Crystals of space group I4/mmm: volume per atom, Young's modulus and transverse speed of sound

Below are 11 crystals of space group I4/mmm with their volume per atom, Young's modulus and transverse speed of sound. We computed them with MACE-MPA-0, using MACE 0.3.16.

```
crystal,volume per atom (Å³),Young's modulus (GPa),transverse speed of sound (km/s)
Ti2Nb2CN3,10.278,381.1,4.70
Mn5Fe3,10.781,228.3,3.27
Zr3HfN4,12.092,326.0,3.81
V7Ir,13.483,183.2,2.83
Ba4HfTi2SnO12,13.898,232.9,3.71
HfV2Co2,14.358,98.3,1.96
Ti2N2O,14.480,106.0,3.46
Ba4BiSb2AsO12,15.458,154.7,2.97
HfZn3,16.470,127.7,2.29
ThCr2Ge2,18.348,76.3,1.78
Na2SnBi5,30.091,33.9,1.22
```

Where the transverse speed of sound is higher, the Young's modulus is usually higher too. Compare Ti2N2O and V7Ir. Ti2N2O has a higher transverse speed of sound (3.46 km/s, against 2.83 km/s for V7Ir), but a lower Young's modulus (106.0 GPa, against 183.2 GPa).